Below are calculated values for 6 crystals that contain zinc. The table gives the density and mean nearest-neighbour distance, computed with r2SCAN+D4+SOC in the unnamed code.

| crystal | structure | density (g/cm³) | mean nearest-neighbour distance (Å) |
|---|---|---|---|
| Zn2PCl | P3m1 | 3.71 | 2.326 |
| Zn6P3BrCl2 | P31m | 3.89 | 2.335 |
| Zn6P3Br2Cl | P31m | 4.08 | 2.344 |
| Zn2PBr | P3m1 | 4.27 | 2.354 |
| Zn2AsBr | R3m | 4.74 | 2.424 |
| Zn2BiBr | R3m | 5.75 | 2.664 |

The highest density belongs to Zn2BiBr, at 5.75 g/cm³. The lowest belongs to Zn2PCl, at 3.71 g/cm³. Ranking the crystals by density gives the same list as ranking them by mean nearest-neighbour distance. The 3 crystals that contain chlorine have a mean density of 3.89 g/cm³. The others have a mean of 4.92 g/cm³.